For 9 point defects in crystals that contain hafnium we have calculated the maximum atomic spin moment, defect formation energy and gap between filled and empty levels with PBEsol, and the runs were done in GPAW 26.7.0. The results are tabulated below.

```
crystal,crystal structure,defect,max. spin moment of an atom (μB),defect formation energy (eV),gap between filled and empty levels (eV)
HfGe2N4,R3m,"Hf vacancy (6-fold site), cell of 27 atoms",0.222,11.0,0.000
Ba3ZrHf2O9,P4/mmm,"Hf vacancy, cell of 29 atoms",0.329,17.1,0.000
ZrHf2SnO8,Pmmm,"Hf vacancy (site 2 of 2), cell of 23 atoms",0.457,17.8,0.000
HfSiC2,R3m,"Hf vacancy, cell of 27 atoms",0.230,7.3,0.000
HfTiAl4O10,Amm2,"Ti interstitial, cell of 49 atoms",0.464,2.2,0.000
HfTiO4,Pc,"Ti vacancy, cell of 23 atoms",0.489,15.5,0.000
Zr2HfTiO8,I-4,"Cu interstitial, cell of 25 atoms",0.367,4.3,0.017
HfSi5N8,I-4,"N interstitial, cell of 29 atoms",0.141,2.6,0.162
Hf3TiO8,I-42m,"F interstitial, cell of 25 atoms",0.308,0.8,0.977
```

- The defect formation energy is highest for the Hf vacancy in ZrHf2SnO8 (17.8 eV) and lowest for the F interstitial in Hf3TiO8 (0.8 eV).
- By and large, the gap between filled and empty levels falls as the defect formation energy rises. Crystals whose defect formation energy is higher tend to have a gap between filled and empty levels that is smaller.
- The Cu interstitial in Zr2HfTiO8 goes against this: its defect formation energy is higher than that of the Ti interstitial in HfTiAl4O10 (4.3 eV against 2.2 eV), yet its gap between filled and empty levels is larger (0.017 eV against 0.000 eV).
- The 3 crystals that contain zirconium have a mean defect formation energy of 13.1 eV, against 6.6 eV for the others.

Defect energies are given for neutral defects, with atoms exchanged with the pure elements.